Crystals that contain iron: calculated net spin moments per atom

For 10 crystals that contain iron, the table gives the net spin moments per atom. These values come from calculations with HSE06, carried out in the unnamed plane-wave code. The geometry of each crystal comes from an earlier relaxation with PBEsol. The column for mean atomic mass is determined by the formula alone, not by the calculations.

| crystal | structure | net moment per atom (μB) | mean atomic mass (u) |
|---|---|---|---|
| ScFeO3 | R32 | 1.00 | 29.8 |
| BaHfFe2O6 | P4/mmm | 1.00 | 52.4 |
| Al3Fe2Ni3 | Amm2 | 0.82 | 46.1 |
| Fe4Co4CN | P4/mmm | 1.90 | 48.5 |
| TaFePb2O6 | P4/mmm | 0.50 | 74.7 |
| Li2FeCoO4 | R-3m | 0.12 | 24.1 |
| FeCo3Si2 | P3m1 | 1.11 | 48.1 |
| SrLaFe2O6 | R32 | 0.90 | 43.4 |
| ZnFeO2 | P4/mmm | 1.00 | 38.3 |
| AlFeBi2O6 | Fm-3m | 0.50 | 59.7 |

We see no systematic link between the mean atomic mass and the net spin moment per atom among these crystals.

It should be said that such calculations cannot tell us whether each of these crystals can actually be made. Some are known only on paper.